# Computed band gap and shear modulus for crystals that contain niobium

We calculate band gap and shear modulus for 7 crystals that contain niobium with PBE+D3(BJ)-ATM, running the unnamed code, and list the results below. The column of mean atomic mass comes from the chemical formula alone.

| crystal | structure | band gap (eV) | mean atomic mass (u) | shear modulus (GPa) |
|---|---|---|---|---|
| NbAs | WC type | 0.000 | 83.91 | 105 |
| NbP | I4_1md | 0.000 | 61.94 | 110 |
| NbN | WC type | 0.000 | 53.46 | 221 |
| NbAs | I4_1md | 0.000 | 83.91 | 91 |
| NaNbO3 | cubic perovskite | 1.682 | 32.78 | 106 |
| NaNbO3 | R3c | 2.878 | 32.78 | 48 |
| NaNbO3 | R-3 | 4.114 | 32.78 | 41 |

The table shows the band gap mostly running against the shear modulus: higher shear modulus, smaller band gap. NaNbO3 (cubic perovskite) and NbAs (I4_1md) do not fit the tendency. With the higher shear modulus (106 GPa against 91 GPa), NaNbO3 (cubic perovskite) still has the larger band gap (1.682 eV against 0.000 eV). Band gaps from PBE+D3(BJ)-ATM are usually smaller than measured ones.